Calculations with PBE in SIESTA 5.4.2 supplied the volume per atom and density shown for the 9 crystals of four elements in this table.

```
crystal	structure	volume per atom (Å³)	density (g/cm³)
PdIr5SiGe2	Amm2	15.0	15.2
ZnNiAuPd	P4_222	14.3	12.4
MnCoNiPt	Pmmm	12.7	12.0
Hg3PBrO4	P2_13	16.3	8.8
LuCuBrN	P3m1	18.8	7.3
KRu2BiO6	P4/mmm	12.5	7.3
TiNbVN3	C2/c	9.9	6.6
InBiTeS2	Imm2	37.4	4.6
MgSc2N2F2	F-43m	13.6	3.1
```

No crystal here exceeds InBiTeS2 in volume per atom, and none falls below TiNbVN3, whose value of 9.9 Å³ compares with 37.4 Å³ for InBiTeS2. Across these crystals, knowing the volume per atom says little about the density. To obtain the density in g/cm³, the mean atomic mass in u is divided by the volume per atom in Å³ and the result is multiplied by 1.6605. Not all of the crystals listed here are necessarily accessible in practice, since calculations of this kind do not settle that question, and some exist only on paper.